**Sheets that contain selenium: ionisation energy, band gap and energy above the bulk**

Listed below are ionisation energy, band gap and energy above the bulk of 10 sheets that contain selenium. Every value was calculated with rVV10 using the unnamed plane-wave code.

| crystal | form | ionisation energy (eV) | band gap (eV) | energy above the bulk (J/m²) |
|---|---|---|---|---|
| PtSe2 | 2 layers | 5.2 | 0.3 | 0.544 |
| GeSnSb4Se8 | single layer | 5.5 | 0.4 | 0.405 |
| SbSe2 | 4 layers | 5.0 | 0.6 | 0.509 |
| PtSnSe4 | 2 layers | 5.6 | 0.7 | 0.471 |
| Bi2Se3 | 2 layers | 5.5 | 0.9 | 0.560 |
| MoSe2 | 4 layers | 5.1 | 0.9 | 0.475 |
| Sc2TeSe2 | 2 layers | 5.8 | 1.0 | 0.336 |
| PtGeSe2S2 | single layer | 6.1 | 1.1 | 0.434 |
| Al2Se5 | single layer | 5.6 | 1.4 | 0.330 |
| MgPSe3 | single layer | 6.0 | 1.9 | 0.323 |

Of the crystals in the table, PtGeSe2S2 has the highest ionisation energy, 6.1 eV, and SbSe2 the lowest ionisation energy, 5.0 eV. The band gap and the ionisation energy tend to rise together: a crystal whose band gap is larger usually has a higher ionisation energy. Against the trend, the ionisation energy of MoSe2 (5.1 eV) is lower than that of GeSnSb4Se8 (5.5 eV), even though the band gap of MoSe2 is larger, 0.9 eV against 0.4 eV.